## Computed elastic constant C11 and longitudinal speed of sound of crystals that contain tungsten

The table below lists 10 crystals that contain tungsten with their elastic constant C11 and longitudinal speed of sound. All of these values come from EAM calculations run in LAMMPS.

```json
[
  {"crystal": "W5Mo3", "structure": "R32", "C11 (GPa)": 441.6, "longitudinal speed of sound (km/s)": 5.46},
  {"crystal": "W2Mo5", "structure": "R-3m", "C11 (GPa)": 469.3, "longitudinal speed of sound (km/s)": 6.10},
  {"crystal": "TaW3", "structure": "R-3m", "C11 (GPa)": 458.2, "longitudinal speed of sound (km/s)": 4.93},
  {"crystal": "FeW3", "structure": "Fm-3m", "C11 (GPa)": 394.7, "longitudinal speed of sound (km/s)": 4.98},
  {"crystal": "TaW7", "structure": "Pm-3", "C11 (GPa)": 529.0, "longitudinal speed of sound (km/s)": 5.01},
  {"crystal": "TiCuW", "structure": "P4/nmm", "C11 (GPa)": 225.0, "longitudinal speed of sound (km/s)": 4.77},
  {"crystal": "CoW7", "structure": "Im-3m", "C11 (GPa)": 437.3, "longitudinal speed of sound (km/s)": 5.03},
  {"crystal": "TiCu4W", "structure": "F-43m", "C11 (GPa)": 223.5, "longitudinal speed of sound (km/s)": 4.88},
  {"crystal": "PtW2", "structure": "fluorite", "C11 (GPa)": 261.2, "longitudinal speed of sound (km/s)": 3.92},
  {"crystal": "TaW6Mo", "structure": "R-3m", "C11 (GPa)": 476.3, "longitudinal speed of sound (km/s)": 5.16}
]
```

If you sort by longitudinal speed of sound, the elastic constant C11 tends to climb along with it. It is a tendency, not a strict rule. W5Mo3 and TaW7 go against the trend. W5Mo3 has the higher longitudinal speed of sound of the two (5.46 km/s versus 5.01 km/s), but its elastic constant C11 of 441.6 GPa is lower than the 529.0 GPa we get for TaW7. The longitudinal speed of sound spans from 3.92 km/s for PtW2 up to 6.10 km/s for W2Mo5. If we split the table, the 3 crystals that contain molybdenum average 5.57 km/s in longitudinal speed of sound, and the others average 4.79 km/s.